The table below collects the surface energy, ionisation energy, mean nearest-neighbour distance and minimum direct gap of 12 films with (110) faces, all of which were calculated at the PBEsol level with VASP 6.6.1.

```
crystal       crystal structure    film  surface energy (J/m²)  ionisation energy (eV)  mean nearest-neighbour distance (Å)  minimum direct gap (eV)
LiSi2N3(110)             Cmc2_1  13.8 Å                   1.81                     5.6                                1.753                      3.8
YAl2N3(110)              Cmc2_1   5.0 Å                   1.68                     3.5                                1.899                      1.8
AlN(110)              rock salt   5.7 Å                   3.29                     4.7                                1.906                      0.8
Mg4ZnO5(110)               C2/m  11.3 Å                   2.40                     5.1                                2.000                      1.9
MgSiAs2(110)              I-42d   4.2 Å                   0.62                     5.4                                2.345                      1.2
AlInP2(110)               I-42d   4.0 Å                   0.69                     5.7                                2.351                      2.1
ZrCoBi(110)        half-Heusler   8.7 Å                   1.66                     4.1                                2.527                      0.2
PbSnS2(110)              P4/mmm  11.7 Å                   0.17                     4.2                                2.633                      1.0
GaSb(110)           zinc blende  10.8 Å                   0.58                     4.5                                2.635                      0.7
LiAgTe(110)        half-Heusler   4.6 Å                   0.27                     4.4                                2.725                      1.4
AgInTe2(110)              I-42d   6.8 Å                   0.29                     5.2                                2.729                      1.0
CsI(110)              rock salt   5.4 Å                   0.13                     5.4                                3.647                      3.9
```

In most of these crystals a higher surface energy is matched by a smaller mean nearest-neighbour distance, although this holds as a tendency rather than a rule. A counterexample is provided by AlN(110), whose surface energy is higher than that of LiSi2N3(110) (3.29 J/m² against 1.81 J/m²) while its mean nearest-neighbour distance is larger (1.906 Å against 1.753 Å). A further exception is found in Mg4ZnO5(110) and YAl2N3(110): Mg4ZnO5(110) has the higher surface energy (2.40 J/m² against 1.68 J/m²), yet its mean nearest-neighbour distance of 2.000 Å is larger than the 1.899 Å of YAl2N3(110). LiSi2N3(110) has the smallest mean nearest-neighbour distance in the table, 1.753 Å, whereas that of CsI(110), 3.647 Å, is the largest.